# Minimum direct gaps of crystals that contain sulfur

GPAW 26.7.0 calculations with HSE06@PBE give the minimum direct gaps listed here for 13 crystals that contain sulfur. Before these calculations, each structure was relaxed with PBEsol. The mean atomic mass follows directly from the composition and was not calculated.

| crystal | structure | minimum direct gap (eV) | mean atomic mass (u) |
|---|---|---|---|
| Na2H2SO | Pm | 4.500 | 16.0 |
| K2S2ClO4F | Pm | 2.807 | 26.1 |
| NaAlS2 | I4_1/amd | 3.511 | 28.5 |
| Na3AsS3 | R3c | 3.236 | 34.3 |
| YAlS3 | R-3c | 2.393 | 42.4 |
| Be2HgS3 | P3m1 | 2.160 | 52.5 |
| ZnAg2SnS4 | I-42m | 1.214 | 66.0 |
| ZrHf3S8 | P-42m | 1.936 | 73.6 |
| MgCdTeS | P3m1 | 1.409 | 74.1 |
| Ba2S3 | I4_1md | 2.550 | 74.2 |
| Cd4SeS3 | P-43m | 1.818 | 78.1 |
| Zn6Te3Se2S | Pm | 1.857 | 80.4 |
| Pb2TeS | C2/m | 0.896 | 143.5 |

Na2H2SO has the largest minimum direct gap in the table, 4.500 eV, and Pb2TeS the smallest, 0.896 eV. A lower mean atomic mass is mostly found in crystals whose minimum direct gap is larger. The trend fails for Ba2S3 against ZnAg2SnS4. Minimum direct gap: 2.550 eV and 1.214 eV. Mean atomic mass: 74.2 u and 66.0 u. So Ba2S3 has the larger minimum direct gap, yet its mean atomic mass is higher. The 3 crystals that contain sodium have a mean minimum direct gap of 3.749 eV, the others one of 1.904 eV.